**Calculated transverse speed of sound, shear modulus and density of crystals that contain tin**

The transverse speed of sound, shear modulus and density of 20 crystals that contain tin were calculated with PET-OMAD-S in UPET, and the results are collected in the following table. Whether each of these crystals can actually be made is not established by such calculations. Some are known only on paper.

| crystal | structure | transverse speed of sound (km/s) | shear modulus (GPa) | density (g/cm³) |
|---|---|---|---|---|
| Cu2Au3Sn | P1 | 1.13 | 18 | 14.30 |
| Cd3Pt3Sn2 | Pm | 1.31 | 22 | 12.70 |
| HfPdSn | half-Heusler | 2.19 | 52 | 10.82 |
| In7Au4Sn | P-43m | 1.17 | 14 | 10.09 |
| ZrHf3Ni4Sn4 | P-43m | 2.65 | 70 | 10.02 |
| Ag3RhSn4 | P2/m | 1.52 | 20 | 8.74 |
| MgNi2Sn | Heusler | 2.53 | 49 | 7.65 |
| TiAl2WSn2 | Cc | 2.48 | 46 | 7.41 |
| Sn2Pb2Se3S | I4/mmm | 1.80 | 23 | 7.15 |
| Si3GeSnPb3 | Cm | 1.73 | 19 | 6.39 |
| Sn3TeSe2 | P2/m | 1.86 | 22 | 6.35 |
| SiGe4SnPb2 | I-4 | 1.81 | 21 | 6.34 |
| Zn2SnPbSb2As2 | Ama2 | 1.80 | 20 | 6.20 |
| Zn2Sn2Sb3P | C2 | 2.02 | 23 | 5.58 |
| CdSn5S6 | C2/m | 1.99 | 21 | 5.40 |
| Zn4SiSn3As8 | C2 | 2.33 | 29 | 5.35 |
| Si3Ge3Sn2 | Pm | 2.63 | 32 | 4.59 |
| Mg8Ge3Sn | Pm-3m | 3.11 | 32 | 3.27 |
| Si5Sn | P2/m | 3.56 | 41 | 3.26 |
| Si8GeSn | P1 | 3.68 | 44 | 3.22 |

- A higher shear modulus is, for most entries, accompanied by a higher transverse speed of sound.
- Compared with Mg8Ge3Sn, HfPdSn combines a higher shear modulus (52 GPa versus 32 GPa) with a lower transverse speed of sound (2.19 km/s versus 3.11 km/s), contrary to the tendency stated above.
- The shear modulus ranges from 14 GPa for In7Au4Sn to 70 GPa for ZrHf3Ni4Sn4.